What you see in the table are the Fermi velocity, density and formation energy of 17 crystals of space group I4/mmm that contain aluminium, calculated with PBE using GPAW. Volumes calculated with PBE tend to be slightly larger than measured, so the densities are slightly too low.

```json
[
  {"crystal": "Al3In", "mean Fermi velocity (×10⁵ m/s)": 14.26, "density (g/cm³)": 4.218, "formation energy (eV/atom)": 0.15},
  {"crystal": "TiAl2Mo", "mean Fermi velocity (×10⁵ m/s)": 4.47, "density (g/cm³)": 5.255, "formation energy (eV/atom)": -0.32},
  {"crystal": "TiAl3", "mean Fermi velocity (×10⁵ m/s)": 4.59, "density (g/cm³)": 3.355, "formation energy (eV/atom)": -0.40},
  {"crystal": "VAl3", "mean Fermi velocity (×10⁵ m/s)": 2.12, "density (g/cm³)": 3.699, "formation energy (eV/atom)": -0.29},
  {"crystal": "Al3Ag", "mean Fermi velocity (×10⁵ m/s)": 13.35, "density (g/cm³)": 4.608, "formation energy (eV/atom)": 0.02},
  {"crystal": "NbAl2", "mean Fermi velocity (×10⁵ m/s)": 4.19, "density (g/cm³)": 4.916, "formation energy (eV/atom)": -0.13},
  {"crystal": "Al2Cd", "mean Fermi velocity (×10⁵ m/s)": 13.45, "density (g/cm³)": 4.879, "formation energy (eV/atom)": 0.11},
  {"crystal": "TiAl2W", "mean Fermi velocity (×10⁵ m/s)": 4.28, "density (g/cm³)": 7.581, "formation energy (eV/atom)": -0.22},
  {"crystal": "AlSn2", "mean Fermi velocity (×10⁵ m/s)": 10.85, "density (g/cm³)": 6.037, "formation energy (eV/atom)": 0.14},
  {"crystal": "Al2Ga", "mean Fermi velocity (×10⁵ m/s)": 13.21, "density (g/cm³)": 3.990, "formation energy (eV/atom)": 0.02},
  {"crystal": "Li3Al", "mean Fermi velocity (×10⁵ m/s)": 6.94, "density (g/cm³)": 1.165, "formation energy (eV/atom)": -0.09},
  {"crystal": "Al3Mo", "mean Fermi velocity (×10⁵ m/s)": 3.00, "density (g/cm³)": 4.827, "formation energy (eV/atom)": -0.25},
  {"crystal": "TaAl2Cu", "mean Fermi velocity (×10⁵ m/s)": 2.75, "density (g/cm³)": 7.922, "formation energy (eV/atom)": -0.02},
  {"crystal": "Al2In", "mean Fermi velocity (×10⁵ m/s)": 12.21, "density (g/cm³)": 4.657, "formation energy (eV/atom)": 0.13},
  {"crystal": "TiNbAl2", "mean Fermi velocity (×10⁵ m/s)": 3.90, "density (g/cm³)": 4.913, "formation energy (eV/atom)": -0.38},
  {"crystal": "Al3Ni", "mean Fermi velocity (×10⁵ m/s)": 6.76, "density (g/cm³)": 4.064, "formation energy (eV/atom)": -0.22},
  {"crystal": "Al2Mo", "mean Fermi velocity (×10⁵ m/s)": 3.03, "density (g/cm³)": 5.364, "formation energy (eV/atom)": -0.10}
]
```

In general, a higher Fermi velocity comes with a higher formation energy in this table, with some exceptions. TiAl3 and TaAl2Cu go against the trend. TiAl3 has the higher Fermi velocity of the two (4.59 ×10⁵ m/s versus 2.75 ×10⁵ m/s), but its formation energy of -0.40 eV/atom is lower than the -0.02 eV/atom we get for TaAl2Cu. The formation energy spans from -0.40 eV/atom for TiAl3 up to 0.15 eV/atom for Al3In.